# Calculated density of states near the Fermi level and degree of spin polarisation near the Fermi level of crystals that contain platinum

The table lists the density of states near the Fermi level and degree of spin polarisation near the Fermi level of 11 crystals that contain platinum, calculated with PBEsol in SIESTA 5.4.2. The crystal structures were relaxed beforehand with r2SCAN.

| crystal | DOS within 0.2 eV of the Fermi level (states/eV per atom) | degree of spin polarisation (%) |
|---|---|---|
| Fe2PtSi (F-43m) | 0.6 | 39.1 |
| Co3Ni3PtW (P-4m2) | 1.1 | 49.5 |
| Fe3Ni3Pt2 (P-4m2) | 0.9 | 62.8 |
| Fe2CoPt5 (I4/mmm) | 0.8 | 38.7 |
| Fe2PtPb (F-43m) | 0.6 | 18.2 |
| Fe3Pd3Pt2 (P-4m2) | 0.9 | 56.9 |
| MnFePt6 (P4/mmm) | 0.8 | 0.9 |
| Fe3Co3Pt2 (P-4m2) | 1.0 | 62.3 |
| GaFe2Pt (F-43m) | 0.5 | 20.3 |
| Fe3Pt (Cu3Au type) | 1.1 | 67.4 |
| Ni4PdPt2 (R3m) | 1.7 | 72.0 |

Of these crystals, Ni4PdPt2 has the highest degree of spin polarisation near the Fermi level, at 72.0 %, and MnFePt6 the lowest degree of spin polarisation near the Fermi level, at 0.9 %. A higher degree of spin polarisation near the Fermi level tends to go with a higher density of states near the Fermi level. The tendency fails for Fe3Ni3Pt2 compared with Co3Ni3PtW: degree of spin polarisation near the Fermi level 62.8 % against 49.5 %, yet density of states near the Fermi level 0.9 states/eV per atom against 1.1 states/eV per atom, so its density of states near the Fermi level is lower despite its higher degree of spin polarisation near the Fermi level. Averaged over the 3 crystals that contain nickel, the degree of spin polarisation near the Fermi level is 61.4 %. Over the others it is 38.0 %.